# Results for maximum zone-centre phonon frequency without LO shift, lattice parameter a and formation energy of crystals of space group Fm-3m that contain oxygen

The following table gives the calculated maximum zone-centre phonon frequency without LO shift, lattice parameter a and formation energy of 10 crystals of space group Fm-3m that contain oxygen. The calculations were carried out with MACE-MPA-0 in MACE 0.3.16.

| crystal | max. phonon at Γ, no LO shift (cm⁻¹) | a (Å) | formation energy (eV/atom) |
|---|---|---|---|
| RuPb2BiO6 | 635.93 | 8.48 | −1.0739 |
| HfNbSn2O6 | 713.37 | 8.25 | −2.2665 |
| ZrTiPb2O6 | 779.67 | 8.17 | −2.4900 |
| KNb2BiO6 | 691.47 | 8.16 | −2.2032 |
| ZrTiSn2O6 | 789.80 | 8.12 | −2.3752 |
| ZrTiGe2O6 | 836.68 | 8.05 | −2.0957 |
| NaNdTa2O6 | 791.65 | 8.03 | −2.8215 |
| TaAlPb2O6 | 765.53 | 7.95 | −2.3627 |
| K2TaAsO6 | 786.11 | 7.80 | −2.1022 |
| TaAlGe2O6 | 863.19 | 7.74 | −2.0777 |

The values of the maximum zone-centre phonon frequency without LO shift extend from 635.93 cm⁻¹, obtained for RuPb2BiO6, up to 863.19 cm⁻¹, obtained for TaAlGe2O6. A tendency is seen for the maximum zone-centre phonon frequency without LO shift to decrease as the lattice parameter a increases: crystals with a larger lattice parameter a mostly show a lower maximum zone-centre phonon frequency without LO shift. An exception is provided by ZrTiSn2O6 and TaAlPb2O6. The lattice parameter a is larger for ZrTiSn2O6, at 8.12 Å compared with 7.95 Å, yet the maximum zone-centre phonon frequency without LO shift of ZrTiSn2O6 is higher, at 789.80 cm⁻¹ compared with 765.53 cm⁻¹. In the series ZrTiGe2O6 836.68 cm⁻¹, ZrTiSn2O6 789.80 cm⁻¹, ZrTiPb2O6 779.67 cm⁻¹, in which a single element is replaced by the next one down its group, the maximum zone-centre phonon frequency without LO shift falls at each step. The mean maximum zone-centre phonon frequency without LO shift is 801.62 cm⁻¹ among the 4 crystals that contain tantalum and 741.15 cm⁻¹ among the remaining ones. Calculations of this kind do not show whether all of these crystals can be made, and some of them exist only on paper.